For 9 crystals of space group R-3m, the band gap, Debye temperature, minimum optical phonon frequency and Poisson's ratio were computed with PBEsol in VASP. The table shows them.

\begin{tabular}{lrrrr}
\hline
crystal & band gap (eV) & elastic Debye temperature (K) & min. optical phonon at Γ (cm⁻¹) & Poisson's ratio \\
\hline
Hf2AlN & 0.00 & 396.6 & 107.13 & 0.2516 \\
B6Sb & 2.00 & 848.9 & 157.58 & 0.1784 \\
Cs2Ge2O3 & 0.93 & 244.6 & -43.35 & 0.2030 \\
CsYF4 & 6.89 & 296.0 & 59.46 & 0.3000 \\
TlBiSe2 & 0.00 & 180.0 & 46.50 & 0.2724 \\
SrPbSe2 & 1.37 & 223.1 & 56.11 & 0.2634 \\
SrZrN2 & 0.16 & 597.9 & 101.66 & 0.2105 \\
SrHfN2 & 0.17 & 513.9 & 98.32 & 0.2075 \\
Sr2BIN2 & 2.44 & 233.5 & 50.58 & 0.3435 \\
\hline
\end{tabular}

The Debye temperature is highest for B6Sb (848.9 K) and lowest for TlBiSe2 (180.0 K). Crystals with a higher minimum optical phonon frequency mostly have a higher Debye temperature as well, though not without exceptions. An exception is SrPbSe2: its minimum optical phonon frequency is higher than that of Cs2Ge2O3 (56.11 cm⁻¹ against -43.35 cm⁻¹), yet its Debye temperature is lower (223.1 K against 244.6 K). If you see a negative number among the phonon frequencies, that is an imaginary frequency, so the structure would not be stable in this form.